The data set covers 11 crystals that contain antimony. For each of them the table gives the bulk modulus, longitudinal speed of sound, density and Debye temperature, calculated with PET-OMAD-S+D3(BJ) in UPET.

```
crystal	bulk modulus (GPa)	longitudinal speed of sound (km/s)	density (g/cm³)	elastic Debye temperature (K)
Al3SbP2 (P3m1)	73.0	5.97	3.3	374
Al4SbAsP2 (Cm)	72.9	5.87	3.4	370
Al2In2SbAs2P (P1)	62.3	4.55	4.8	275
GaAlSb2 (I-42d)	54.8	4.27	5.1	258
Al2GaInSb4 (P1)	51.8	4.08	5.2	240
AlGa3SbAs3 (Amm2)	64.5	4.63	5.2	300
In6Sb2AsP3 (P31m)	57.8	4.01	5.5	224
GaInSb2 (Ima2)	49.7	3.71	5.9	212
Sb4Te3Se3 (C2/m)	48.3	3.38	6.8	198
Ta3SbO10 (Pm)	203.5	6.36	7.2	421
Ir2SbAsS2 (P2_1)	170.0	5.29	10.7	389
```

Most crystals with a higher Debye temperature also come out with a higher longitudinal speed of sound. Compare Ir2SbAsS2 with Al3SbP2. With 389 K against 374 K, Ir2SbAsS2 has a higher Debye temperature, yet its longitudinal speed of sound of 5.29 km/s is lower than the 5.97 km/s of Al3SbP2.

I find the highest longitudinal speed of sound for Ta3SbO10 (6.36 km/s) and the lowest longitudinal speed of sound for Sb4Te3Se3 (3.38 km/s). The 4 crystals that contain indium have a mean longitudinal speed of sound of 4.09 km/s, the others one of 5.11 km/s.